For 13 tin-doped crystals we have calculated the substitution energy and distance to the site's neighbours with MACE-MPA-0, and the runs were done in MACE 0.3.16. The results are tabulated below.

| crystal | crystal structure | defect | substitution energy (eV) | mean distance to neighbours (Å) |
|---|---|---|---|---|
| GeTe | R3m | Sn-doped, cell of 54 atoms | -0.302 | 3.1571 |
| Nb6BiSb | Pm-3 | Sn-doped, cell of 32 atoms | 0.379 | 3.0051 |
| Al2InSb3 | Cm | Sn-doped, cell of 24 atoms | 0.602 | 2.8676 |
| Al3GaAs2P2 | Pm | Sn-doped, cell of 32 atoms | 0.891 | 2.5786 |
| NbAl3 | I4/mmm | Sn-doped, cell of 36 atoms | 0.976 | 2.8626 |
| AlGa3P4 | Amm2 | Sn-doped, cell of 32 atoms | 1.111 | 2.5429 |
| Cr2Al | I4/mmm | Sn-doped, cell of 27 atoms | 1.274 | 2.8020 |
| Al6SbAs5 | P3m1 | Sn-doped, cell of 48 atoms | 1.720 | 2.6505 |
| Al4C3 | R-3m | Sn-doped, cell of 28 atoms | 2.317 | 2.0800 |
| ZnSe | wurtzite | Sn-doped, cell of 36 atoms | 3.060 | 2.5819 |
| SiO2 | P4_2/mnm | Sn-doped, cell of 48 atoms | 4.667 | 1.9985 |
| B6AsP2N3 | Cm | Sn-doped, cell of 24 atoms | 4.749 | 2.1744 |
| ZrTi2N3 | P-3m1 | Sn-doped, cell of 24 atoms | 5.854 | 2.2393 |

Where the distance to the site's neighbours is larger, the substitution energy is mostly lower, though not in every case. It does not hold for Sn-doped Cr2Al against Sn-doped Al3GaAs2P2: distance to the site's neighbours 2.8020 Å against 2.5786 Å, but substitution energy 1.274 eV against 0.891 eV, so the substitution energy of Sn-doped Cr2Al is higher.